Listed below are 8 sodium-doped crystals together with their distance to the site's neighbours, change in volume per atom and substitution energy, each obtained from a PBEsol calculation in GPAW.

```
crystal    crystal structure                      defect  mean distance to neighbours (Å)  change in volume (%)  substitution energy (eV)
CdAs2                 I4_122  Na-doped, cell of 24 atoms                             2.83                  1.65                      0.14
LiBr                wurtzite  Na-doped, cell of 36 atoms                             2.78                  1.91                      0.19
K4HgP2                  R-3m  Na-doped, cell of 28 atoms                             3.55                 -1.51                      0.25
K3LiGe4                 Pnma  Na-doped, cell of 32 atoms                             3.78                 -1.07                      0.42
LiC                     Immm  Na-doped, cell of 32 atoms                             2.50                  3.38                      0.76
BaSrAlGa3               P3m1  Na-doped, cell of 24 atoms                             3.43                 -1.02                      1.44
SrAl4                 I4/mmm  Na-doped, cell of 25 atoms                             3.46                 -0.76                      1.49
SrGaGeH                 P3m1  Na-doped, cell of 36 atoms                             2.42                  0.05                      2.14
```

As a rule, though not without exceptions, the crystals with a larger change in volume per atom are those with a smaller distance to the site's neighbours. One departure from the trend involves Na-doped LiBr and Na-doped SrGaGeH. The change in volume per atom is 1.91 % for Na-doped LiBr and 0.05 % for Na-doped SrGaGeH, whereas the distance to the site's neighbours is 2.78 Å and 2.42 Å respectively, so the distance to the site's neighbours of Na-doped LiBr is larger despite its larger change in volume per atom. The change in volume per atom ranges from -1.51 % for Na-doped K4HgP2 up to 3.38 % for Na-doped LiC. All defects are taken as neutral, with energies referred to exchange of atoms with the pure elements.